# Volume per atom, band gap and density in crystals of space group P6_3/mmc

The table lists the volume per atom, band gap and density of 7 crystals of space group P6_3/mmc, all calculated with PBE+D3(BJ) in CP2K.

| crystal | volume per atom (Å³) | band gap (eV) | density (g/cm³) |
|---|---|---|---|
| SnS2 | 21.83 | 0.00 | 4.6 |
| SrSnSe3 | 28.11 | 0.00 | 5.2 |
| CuBr | 21.56 | 0.46 | 5.5 |
| SrAgAs | 24.43 | 0.00 | 6.1 |
| GaInO3 | 11.96 | 1.28 | 6.5 |
| Ag3Sb | 20.73 | 0.00 | 8.9 |
| HgBiO2 | 20.09 | 0.00 | 9.1 |

Of all entries, SrSnSe3 shows the largest volume per atom (28.11 Å³), while GaInO3 shows the smallest volume per atom (11.96 Å³). On the whole, the crystals with the higher density have the smaller volume per atom.

The tendency fails for SrSnSe3 against SnS2: the density of SrSnSe3 is higher (5.2 g/cm³ versus 4.6 g/cm³), and still its volume per atom is larger (28.11 Å³ versus 21.83 Å³). We see that SrSnSe3 is denser than SnS2 despite the larger volume per atom. Its atoms weigh 88.65 u on average, while those of SnS2 weigh 60.94 u. Because density is mass per atom divided by volume per atom, the heavier atoms decide the outcome.